### Minimum direct gap, electron affinity and surface energy of films with (110) faces from calculation

For 9 films with (110) faces, we calculated the minimum direct gap, electron affinity and surface energy with PBEsol, using SIESTA. The results are given below.

| crystal | crystal structure | film | minimum direct gap (eV) | electron affinity (eV) | surface energy (J/m²) |
|---|---|---|---|---|---|
| Cs2PtBr6(110) | Fm-3m | 7.5 Å | 1.52 | 4.580 | 0.2 |
| KCl(110) | CsCl type | 15.9 Å | 4.74 | 0.489 | 0.3 |
| HgTe(110) | zinc blende | 9.3 Å | 0.99 | 3.908 | 0.3 |
| ZnTe(110) | zinc blende | 19.3 Å | 1.76 | 3.434 | 0.4 |
| BaAlAgH6(110) | F-43m | 8.1 Å | 1.04 | 3.459 | 0.4 |
| InAs(110) | zinc blende | 8.6 Å | 0.99 | 3.891 | 0.6 |
| TiO2(110) | C2/m | 10.7 Å | 2.79 | 4.428 | 0.8 |
| Mg2ZnCdO4(110) | P4mm | 8.8 Å | 1.89 | 3.424 | 0.8 |
| AlAs(110) | zinc blende | 16.1 Å | 1.52 | 4.338 | 0.9 |

Of the crystals in the table, AlAs(110) has the highest surface energy (0.9 J/m²) and Cs2PtBr6(110) the lowest surface energy (0.2 J/m²). In this table, the minimum direct gap and the surface energy vary largely independently of each other.